Volume per atom and density of crystals of space group P6_3/mmc that contain ruthenium

PBE calculations in VASP 6.6.1 supply the volume per atom and density for the 9 crystals of space group P6_3/mmc that contain ruthenium of this table.

```
crystal,volume per atom (Å³),density (g/cm³)
RuSe3,24.16,5.81
Ru3B2,10.95,9.85
Er3RuC,20.14,10.14
Co2Ru,11.91,10.18
Ru3P,13.39,10.36
CoRu2,12.94,11.17
CoRu4,13.31,11.56
RhRu2,13.86,12.18
IrRu2,14.07,15.51
```

The volume per atom does not follow the density in any clear way here. To obtain the density in g/cm³, divide the mean atomic mass in u by the volume per atom in Å³ and multiply by 1.6605. The volume per atom ranges from 10.95 Å³ for Ru3B2 to 24.16 Å³ for RuSe3. Down one group of the periodic table, the volume per atom rises at every step: CoRu2 12.94 Å³, RhRu2 13.86 Å³, IrRu2 14.07 Å³. The volumes given by PBE are usually slightly above measured values, and the densities slightly below.